## Summary of volume per atom and density for crystals of space group Amm2

The following table contains calculated values of the volume per atom and density for 17 crystals of space group Amm2. The calculations were performed in VASP with PBE. Unlike the other columns, the mean atomic mass derives from the chemical formula alone.

| crystal | mean atomic mass (u) | volume per atom (Å³) | density (g/cm³) |
|---|---|---|---|
| SiB6 | 13.28 | 8.58 | 2.57 |
| ZrB4C | 24.41 | 8.80 | 4.61 |
| BeH2 | 3.68 | 8.99 | 0.68 |
| Zr2BN3 | 39.21 | 10.93 | 5.96 |
| SmNiC2 | 58.27 | 13.22 | 7.32 |
| FePt | 125.46 | 13.96 | 14.92 |
| GaInO2 | 54.14 | 15.48 | 5.81 |
| KF | 29.05 | 19.82 | 2.43 |
| Mg6TiW | 47.19 | 19.92 | 3.93 |
| Si7Ge | 33.65 | 20.82 | 2.68 |
| AlGa3P4 | 45.01 | 20.87 | 3.58 |
| NaCl | 29.22 | 21.48 | 2.26 |
| Au3SbS3 | 115.55 | 23.13 | 8.30 |
| Al3Bi2O | 85.82 | 23.81 | 5.99 |
| SrMg6Si | 32.69 | 25.10 | 2.16 |
| KMg6Si | 26.63 | 25.89 | 1.71 |
| HoAlTe3 | 114.94 | 39.15 | 4.88 |

In general, crystals with a higher density also have a higher mean atomic mass, although the relation is not strict. This does not hold for ZrB4C and SrMg6Si. The density is 4.61 g/cm³ for ZrB4C and 2.16 g/cm³ for SrMg6Si, whereas the mean atomic mass is 24.41 u for ZrB4C and 32.69 u for SrMg6Si, so that the mean atomic mass of ZrB4C is lower. Density is mean atomic mass over volume per atom, so SrMg6Si can be less dense than ZrB4C while having heavier atoms. Its volume per atom of 25.10 Å³, against 8.80 Å³ for ZrB4C, explains the difference. The results for SiB6 and NaCl do not follow the tendency either. SiB6 shows the higher density of the two (2.57 g/cm³ compared with 2.26 g/cm³), whereas its mean atomic mass, at 13.28 u, is lower than the value of 29.22 u obtained for NaCl. Although the atoms of NaCl are heavier, its density is lower than that of SiB6. This follows from the larger volume per atom: 21.48 Å³ for NaCl and 8.58 Å³ for SiB6. A mean density of 2.28 g/cm³ is obtained for the 4 crystals that contain silicon, against 5.44 g/cm³ for all others.